# Calculated density, density of states near the Fermi level and formation energy of crystals that contain germanium

The table lists the density, density of states near the Fermi level and formation energy of 10 crystals that contain germanium, calculated with PBEsol in VASP. The mean atomic mass listed in the table follows from the formula of each crystal rather than from the computed results.

| crystal | density (g/cm³) | DOS within 0.2 eV of the Fermi level (states/eV per atom) | mean atomic mass (u) | formation energy (eV/atom) |
|---|---|---|---|---|
| Cr4AlGeC2 (P-6m2) | 6.362 | 0.9 | 41.5 | -0.192 |
| Ti2SiGe (Pmma) | 4.818 | 0.5 | 49.1 | -0.434 |
| Ca2CuGe (Amm2) | 3.749 | 0.6 | 54.1 | -0.392 |
| CaZn2Ge2 (P4/nmm) | 5.577 | 0.2 | 63.2 | -0.362 |
| Ni3PdSiGe (P3m1) | 8.951 | 0.6 | 63.9 | -0.465 |
| Ge9Sn (Imm2) | 5.369 | 0.0 | 77.2 | 0.019 |
| V4GeSn3 (P2/m) | 6.896 | 1.1 | 79.1 | 0.256 |
| CuPtGe2 (Pnnm) | 10.494 | 0.3 | 101.0 | -0.255 |
| GeSnPb3C3 (Pmm2) | 8.650 | 0.2 | 106.1 | 1.120 |
| La2ZnPtGe2 (P-6m2) | 8.384 | 0.6 | 113.9 | -0.887 |

Of all entries, GeSnPb3C3 has the highest formation energy, at 1.120 eV/atom, and La2ZnPtGe2 the lowest, at -0.887 eV/atom. From these values, no systematic dependence of the density of states near the Fermi level on the formation energy can be identified. Of the crystals listed, 3 contain tin. Their mean formation energy is 0.465 eV/atom, against -0.427 eV/atom for the remaining entries.